## Calculated surface energy and work function of films that contain tantalum

For 8 films that contain tantalum, we calculated the surface energy and work function with PBEsol as implemented in VASP.

```
crystal       crystal structure    film  surface energy (J/m²)  work function (eV)
TaNbC2(010)                R-3m   7.9 Å                   3.57                 4.0
HfTa3(010)                 Cmmm  11.8 Å                   2.23                 4.4
TiTaAl6(010)               C2/m   7.6 Å                   2.10                 4.4
Ta3Ga2(100)              P4/mbm  10.3 Å                   2.96                 4.5
TaNbP2(100)                Imm2   5.0 Å                   3.03                 4.6
TaWMo(110)                 I4mm  11.2 Å                   3.26                 4.7
TaW3(010)                  Cmmm   4.5 Å                   3.29                 4.7
TaPt3(100)                 Pmmn   9.1 Å                   2.16                 5.1
```

The work function is largest for TaPt3(100) and smallest for TaNbC2(010). The data give no clear sign that the work function depends on the surface energy.